Exercise: transverse speed of sound, mean nearest-neighbour distance and elastic constant C33 across crystals of space group R3m that contain phosphorus

Consider 9 crystals of space group R3m that contain phosphorus. For each of them, transverse speed of sound, mean nearest-neighbour distance and elastic constant C33 were calculated with PBE, using the unnamed code, and the results are collected in the table.

| crystal | transverse speed of sound (km/s) | mean nearest-neighbour distance (Å) | C33 (GPa) |
|---|---|---|---|
| Al5As2P3 | 3.92 | 2.4065 | 152 |
| Al4SbAsP2 | 3.49 | 2.4387 | 138 |
| Al2Ga3As4P | 3.13 | 2.4505 | 138 |
| Al2In3P5 | 3.08 | 2.4551 | 134 |
| GaInP2 | 2.98 | 2.4338 | 137 |
| Ga4SbAsP2 | 2.81 | 2.4385 | 129 |
| AlInSbP | 2.59 | 2.5091 | 106 |
| GaIn3As2P2 | 2.50 | 2.5343 | 112 |
| In4SbAsP2 | 2.19 | 2.6332 | 95 |

- Transverse speed of sound and elastic constant C33 tend to move together here, a higher transverse speed of sound mostly coming with a higher elastic constant C33.
- Against the tendency, Al2In3P5 combines a higher transverse speed of sound than GaInP2 (3.08 km/s against 2.98 km/s) with an elastic constant C33 that is lower (134 GPa against 137 GPa).
- Going down a group for a single element gives the series Al4SbAsP2 138 GPa, Ga4SbAsP2 129 GPa, In4SbAsP2 95 GPa, along which the elastic constant C33 decreases at every step.

Calculations of this kind do not show whether all of these crystals can be made, and some of them exist only on paper.